**Volume per atom and density for a set of crystals that contain gallium**

The following 14 crystals that contain gallium are listed with their volume per atom and density, as calculated with SevenNet-0+D3(BJ) in the program SevenNet 0.13.0. Unlike the other columns, the mean atomic mass is not calculated but taken from the formula of each crystal.

```
crystal      structure  volume per atom (Å³)  density (g/cm³)  mean atomic mass (u)
GaS              P-6m2                  21.4              4.0                    51
Rb4AlGa3O8       P-4m2                  17.9              4.1                    44
BaAlGaO4          P6_3                  15.6              4.5                    43
Al2GaSb3          Imm2                  29.1              4.7                    81
AlGa2As3          Imm2                  22.9              4.7                    65
AlGa3In2As6       P3m1                  24.7              5.1                    76
Y2GaInN4         P-42m                  15.9              5.4                    52
ScAlGaInO6          R3                  10.7              5.5                    35
GaCuSe2          I-42d                  21.7              5.6                    73
AlGaSbN3            Cc                  12.9              5.6                    43
Ga5InTe6            Cm                  30.4              5.6                   102
Ga4BiSb3         P-4m2                  29.5              6.0                   107
Ga2O3             Cmcm                   9.4              6.6                    37
LiLa4GaO8         C2/m                  13.4              6.8                    54
```

The largest volume per atom in the table belongs to Ga5InTe6 (30.4 Å³), the smallest to Ga2O3 (9.4 Å³). Crystals with a larger volume per atom tend to have a higher mean atomic mass as well. The trend does not hold everywhere. Compared with LiLa4GaO8, Rb4AlGa3O8 has a larger volume per atom (17.9 Å³ against 13.4 Å³), but its mean atomic mass is lower (44 u against 54 u). Of the crystals listed, 5 contain oxygen. Their mean volume per atom is 13.4 Å³, while that of the others is 23.2 Å³.